Calculated values of volume per atom and density across crystals that contain gold

For 10 crystals that contain gold, the volume per atom and density were calculated with MS2 using GPAW 26.7.0, and the results are collected in the table below. The mean atomic mass column is taken from the formula rather than from the calculations.

| crystal | structure | volume per atom (Å³) | mean atomic mass (u) | density (g/cm³) |
|---|---|---|---|---|
| AgAu | WC type | 17.0 | 152.4 | 14.9 |
| MnAu | CsCl type | 16.2 | 126.0 | 12.9 |
| In2Ag2Au | Aea2 | 20.5 | 128.5 | 10.4 |
| AuGe2 | fluorite | 19.8 | 114.1 | 9.6 |
| YMgAuPb | F-43m | 22.8 | 129.3 | 9.4 |
| ScAuSn | half-Heusler | 22.2 | 120.2 | 9.0 |
| ScAuSi | half-Heusler | 19.4 | 90.0 | 7.7 |
| CsAuSe | Cmcm | 36.7 | 136.3 | 6.2 |
| RbAuSe | Cmcm | 32.9 | 120.5 | 6.1 |
| Na2InAuP2 | P-4m2 | 20.8 | 70.0 | 5.6 |

The largest volume per atom in the table belongs to CsAuSe, at 36.7 Å³, and the smallest to MnAu, at 16.2 Å³. Sorting the table by density shows the volume per atom generally decreasing, with some exceptions.

In2Ag2Au and ScAuSi go against this tendency. In2Ag2Au has the higher density (10.4 g/cm³ against 7.7 g/cm³), yet its volume per atom is larger (20.5 Å³ against 19.4 Å³). In2Ag2Au is the denser of the two even though it has the larger volume per atom. The reason is that its atoms are heavier on average, at 128.5 u against 90.0 u for ScAuSi.